Using VASP, we computed the refractive index and Young's modulus of 8 crystals that contain lutetium at the PBEsol level. The results are listed in the table.

```
crystal	long-wavelength refractive index	Young's modulus (GPa)
Lu2Si2O7 (C2/m)	1.82	172.0
LuAl3O6 (R3)	1.90	274.5
LuYO3 (P2_1/m)	2.11	134.1
Lu2O3 (P-3m1)	2.15	134.6
LuTa2AlO8 (Immm)	2.21	240.6
LuAlP2 (P3m1)	2.89	31.8
LuAgS2 (R-3m)	2.90	48.1
LuScIn2N4 (P2/m)	3.02	262.9
```

The refractive index and the Young's modulus vary largely independently of one another in the present data. Separating the 5 crystals that contain oxygen from the rest gives mean values of the refractive index of 2.04 and 2.94, respectively.